Crystals of space group Pm: density, volume per atom and lattice parameter b

The table lists the density, volume per atom and lattice parameter b of 12 crystals of space group Pm. The values were calculated with revTPSS in VASP 6.6.1. The mean atomic mass depends only on the formula. The calculations do not affect it.

```
crystal      mean atomic mass (u)  density (g/cm³)  volume per atom (Å³)  b (Å)
Pt4SiGe3                      128           13.715                  15.5   3.65
Pt2Ir2SiGe3                   128           13.747                  15.4   3.64
PdPtGe                        125           13.820                  15.0   3.52
Pd3Pt2IrGe3                   124           13.810                  15.0   3.62
HfTa2NbV2C4                    78           10.738                  12.1   3.10
TaNi3Si3Ge                     64            8.170                  13.1   2.87
TiTa2WO8                       60            8.713                  11.5   2.88
CdCu3O4                        46            6.312                  12.1   3.42
SiGe5P8                        46            3.324                  22.8   3.77
Fe3NiP4                        44            6.524                  11.1   3.20
Mg2ZnCdS2O2                    40            3.897                  17.2   3.73
Mg3CdO4                        31            3.958                  13.1   3.34
```

- The table shows a tendency. The larger the volume per atom, the larger the lattice parameter b, in most cases.
- Compare TaNi3Si3Ge and Fe3NiP4. The volume per atom is 13.1 Å³ for TaNi3Si3Ge and 11.1 Å³ for Fe3NiP4. The lattice parameter b is 2.87 Å for TaNi3Si3Ge and 3.20 Å for Fe3NiP4. So TaNi3Si3Ge has the larger volume per atom but the smaller lattice parameter b.
- The 4 crystals that contain silicon have a mean volume per atom of 16.7 Å³. The others have a mean of 13.4 Å³.
- SiGe5P8 has the largest volume per atom in the table (22.8 Å³). The smallest belongs to Fe3NiP4 (11.1 Å³).